## The density, band gap and volume per atom of crystals that contain cadmium

For 10 crystals that contain cadmium, we collect here the density, band gap and volume per atom as calculated with PBEsol using VASP 6.6.1.

```
crystal             density (g/cm³)  band gap (eV)  volume per atom (Å³)
CdTe (rock salt)                7.4            0.0                 27.09
CdTe (NiAs type)                7.3            0.0                 27.41
CdSe (rock salt)                7.1            0.0                 22.40
CdSe (I4mm)                     6.6            0.0                 24.14
CdTe (P6_3/mmc)                 6.0            0.0                 32.94
CdTe (zinc blende)              5.8            0.7                 34.30
Zn7CdTe8 (F-43m)                5.8            1.1                 28.67
CdSe (wurtzite)                 5.6            0.5                 28.29
CdSe (I-4m2)                    5.6            0.4                 28.32
CdS (zinc blende)               4.8            1.0                 24.86
```

Looking down the table, the crystals with a higher density mostly show a smaller band gap. CdTe (zinc blende) does not fit this tendency: its density is higher than that of CdSe (I-4m2) (5.8 g/cm³ against 5.6 g/cm³), yet its band gap is larger (0.7 eV against 0.4 eV). Likewise, the density of Zn7CdTe8 (5.8 g/cm³) is higher than that of CdSe (wurtzite) (5.6 g/cm³), even though the band gap of Zn7CdTe8 is larger: 1.1 eV against 0.5 eV.

The band gaps here come from PBEsol, which usually gives smaller values than are measured.